## Sheets that contain titanium: electron affinity and ionisation energy

The numbers below are calculated, not measured. They give electron affinity and ionisation energy for 13 sheets that contain titanium, from HSE06 runs in VASP 6.6.1. The structures were relaxed first, with r2SCAN. These calculations used them as they were.

```json
[
  {"crystal": "ZrTiSn2S8", "electron affinity (eV)": 6.1, "ionisation energy (eV)": 7.10},
  {"crystal": "Ti2W2MoS10", "electron affinity (eV)": 6.0, "ionisation energy (eV)": 6.50},
  {"crystal": "TiSeS", "electron affinity (eV)": 5.5, "ionisation energy (eV)": 6.95},
  {"crystal": "TiS2", "electron affinity (eV)": 5.4, "ionisation energy (eV)": 6.26},
  {"crystal": "HfTiS4", "electron affinity (eV)": 5.3, "ionisation energy (eV)": 6.66},
  {"crystal": "Zr3TiS8", "electron affinity (eV)": 5.2, "ionisation energy (eV)": 6.88},
  {"crystal": "Zr2HfTiS8", "electron affinity (eV)": 5.2, "ionisation energy (eV)": 6.86},
  {"crystal": "ZrHf2TiS8", "electron affinity (eV)": 5.2, "ionisation energy (eV)": 6.84},
  {"crystal": "Hf3TiS8", "electron affinity (eV)": 5.2, "ionisation energy (eV)": 6.83},
  {"crystal": "HfTiSe2S2", "electron affinity (eV)": 5.1, "ionisation energy (eV)": 6.04},
  {"crystal": "HfTiSe4", "electron affinity (eV)": 5.1, "ionisation energy (eV)": 5.77},
  {"crystal": "TiS3", "electron affinity (eV)": 4.7, "ionisation energy (eV)": 5.77},
  {"crystal": "TiPt2TeSe4S", "electron affinity (eV)": 4.5, "ionisation energy (eV)": 5.21}
]
```

If you sort by ionisation energy, the electron affinity mostly rises along with it. A higher ionisation energy tends to mean a larger electron affinity. Compare Zr3TiS8 with Ti2W2MoS10. Zr3TiS8 has a higher ionisation energy (6.88 eV against 6.50 eV). Its electron affinity, though, is smaller: 5.2 eV against 6.0 eV. Zr2HfTiS8 and TiS2 are another exception. Zr2HfTiS8 has the higher ionisation energy, 6.86 eV against 6.26 eV. Still, its electron affinity is smaller, 5.2 eV against 5.4 eV. ZrTiSn2S8 has the largest electron affinity, at 6.1 eV. TiPt2TeSe4S has the smallest, at 4.5 eV.